This table covers 8 point defects in crystals that contain arsenic. It shows the change in volume per atom and distance to the site's neighbours of each. The values were computed with r2SCAN, using the unnamed code.

```
crystal     crystal structure                                              defect  change in volume (%)  mean distance to neighbours (Å)
GaAs              zinc blende                          Br-doped, cell of 54 atoms                 2.253                           2.7776
Ga2In5As7                 R3m                          Sn-doped, cell of 42 atoms                 1.655                           2.7102
AlAs              zinc blende                          Sn-doped, cell of 54 atoms                 0.710                           2.6170
Al3AsN2                 I-4m2  11.1% Se, −0.75% biaxial strain in the (001) plane                 0.311                           2.3950
Ga6Sb3As2P                 Cm                          Si-doped, cell of 24 atoms                −2.777                           2.4035
Cu3AsS4                 I-42m                          Si-doped, cell of 32 atoms                −1.046                           2.1549
Cd3As2               P4_2/nmc                          Te-doped, cell of 40 atoms                 1.996                           3.0497
GaAlAs2                  P3m1                          Sn-doped, cell of 48 atoms                 1.596                           2.6277
```

The distance to the site's neighbours mostly grows with the change in volume per atom. A few crystals may break this pattern. Br-doped GaAs and Te-doped Cd3As2 go against this tendency. Br-doped GaAs has the larger change in volume per atom, 2.253 % against 1.996 %. Yet its distance to the site's neighbours is smaller, 2.7776 Å against 3.0497 Å. The change in volume per atom ranges from −2.777 % to 2.253 %. The low end is Si-doped Ga6Sb3As2P. The high end is Br-doped GaAs.